# Table of minimum direct gap and volume per atom for crystals of two elements

The minimum direct gap and volume per atom below were calculated for 8 crystals of two elements with r2SCAN, using GPAW.

| crystal | minimum direct gap (eV) | volume per atom (Å³) |
|---|---|---|
| Na3Bi (P6_3/mmc) | 0.301 | 30.84 |
| Si5Sn3 (Pm) | 0.536 | 25.15 |
| SiGe9 (Imm2) | 0.679 | 22.58 |
| In3Ru (P4_2/mnm) | 0.766 | 22.42 |
| Li3Bi (Fm-3m) | 1.564 | 19.00 |
| Rh2S3 (R-3c) | 0.803 | 16.44 |
| In2O3 (P-3m1) | 1.348 | 12.34 |
| GeC (R-3m) | 2.004 | 12.34 |

Crystals with a larger minimum direct gap mostly have a smaller volume per atom. Compare Li3Bi and Rh2S3: the minimum direct gap of Li3Bi is larger (1.564 eV against 0.803 eV), but its volume per atom is larger (19.00 Å³ against 16.44 Å³).